Table of maximum shift of a host atom and outward shift of the neighbours for indium vacancies

I ran PET-OMat-S calculations in UPET on 12 indium vacancies to get their maximum shift of a host atom and outward shift of the neighbours. The table gives the results.

| crystal | crystal structure | defect | max. shift of a host atom (Å) | mean outward shift of neighbours (Å) |
|---|---|---|---|---|
| ZnAlInO4 | Imma | In vacancy, cell of 27 atoms | 0.108 | 0.074 |
| InN | I4/mmm | In vacancy, −2.4% biaxial strain in the (001) plane, cell of 31 atoms | 0.219 | 0.149 |
| GaIn2N3 | P3m1 | In vacancy (site 1 of 4), cell of 35 atoms | 0.211 | 0.150 |
| Ga5In2As7 | Cm | In vacancy (site 2 of 2), cell of 27 atoms | 0.385 | −0.318 |
| In4SbAsP2 | P-4m2 | In vacancy (next to 2 P and 2 Sb), −0.75% biaxial strain in the (001) plane, cell of 31 atoms | 0.568 | −0.414 |
| Al3InSb2As2 | Pmm2 | In vacancy, cell of 31 atoms | 0.587 | −0.380 |
| AlGaIn2As4 | P-42m | In vacancy, cell of 31 atoms | 0.348 | −0.306 |
| Sc2InN3 | Immm | In vacancy, cell of 29 atoms | 0.113 | 0.101 |
| GaIn3O6 | R3 | In vacancy (site 1 of 3), cell of 39 atoms | 0.196 | 0.173 |
| InAs | Imm2 | In vacancy, +2.25% biaxial strain in the (110) plane, cell of 31 atoms | 0.219 | −0.193 |
| KIn9Co2 | P6/mmm | In vacancy (10-fold site), cell of 23 atoms | 0.192 | −0.039 |
| In5AsP4 | R3m | In vacancy (site 3 of 5), cell of 29 atoms | 0.261 | −0.127 |

As a rule, a larger maximum shift of a host atom goes with a smaller outward shift of the neighbours in this table. The In vacancy in InN does not fit this: its maximum shift of a host atom is larger than that of the In vacancy in KIn9Co2 (0.219 Å against 0.192 Å), yet its outward shift of the neighbours is larger (0.149 Å against −0.039 Å). In this set the outward shift of the neighbours is smallest for the In vacancy in In4SbAsP2 (−0.414 Å) and largest for the In vacancy in GaIn3O6 (0.173 Å).